The values below were calculated, not measured. They cover work function and density of states near the Fermi level for 15 films with (110) faces and were obtained with r2SCAN in GPAW. Relaxation of the structures had been done with PBE, ahead of the calculations listed here.

```
crystal	crystal structure	film	work function (eV)	DOS within 0.2 eV of the Fermi level (states/eV per atom)
Nb(110)	bcc	14.0 Å	4.6	1.4
Cu2Pt(110)	Immm	10.9 Å	5.1	0.4
Ca2Li(110)	–	7 Å, Ca at the surface	3.7	1.4
AlCu(110)	P4/mmm	10.3 Å	4.6	0.4
AlRh(110)	–	8 Å, Al at the surface	4.8	0.4
TiSi2(110)	Cmcm	10.3 Å	3.4	0.4
YGe(110)	Cmcm	12.0 Å	2.4	0.6
SrN2(110)	I4/mmm	13.6 Å	1.6	0.6
Al3NiAg2(110)	P4/mmm	8.4 Å	4.6	0.3
AlNi(110)	–	10 Å, Al at the surface	4.9	0.5
AlPd(110)	CsCl type	10.9 Å	4.9	0.3
B3SbP2(110)	–	10 Å, Sb at the surface	4.0	0.1
WSiGe(110)	I4mm	11.6 Å	4.3	0.5
LiAl(110)	–	11 Å, Li at the surface	4.1	0.2
TaAlRu2(110)	–	8 Å, Ta at the surface	5.0	0.7
```

- The data gave no sign of a clear link between work function and density of states near the Fermi level.
- The largest work function was found for Cu2Pt(110), at 5.1 eV. The smallest work function was that of SrN2(110), at 1.6 eV.
- A mean work function of 4.7 eV was found for the 7 crystals that contain aluminium, and of 3.6 eV for the others.